The minimum direct gap and effective electron mass shown for the following 6 crystals of space group R-3m were obtained by calculation, with HSE06 as the method and VASP 6.6.1 as the code. The crystal structures had been relaxed with r2SCAN before these calculations.

```
crystal     minimum direct gap (eV)  electron mass (mₑ)
Pb8Te4SeS3                      1.0               0.151
SrMgTe2                         2.8               0.321
LaZnPO                          2.0               0.278
Al2CO                           1.8               0.303
Ge8Te4SeS3                      0.5               0.094
LaCdPO                          2.2               0.477
```

Crystals with a larger minimum direct gap tend to have a larger effective electron mass as well. The trend does not hold for SrMgTe2 and LaCdPO. Although SrMgTe2 has a larger minimum direct gap (2.8 eV versus 2.2 eV), its effective electron mass is smaller, at 0.321 mₑ compared with 0.477 mₑ. The minimum direct gap ranges from 0.5 eV for Ge8Te4SeS3 to 2.8 eV for SrMgTe2.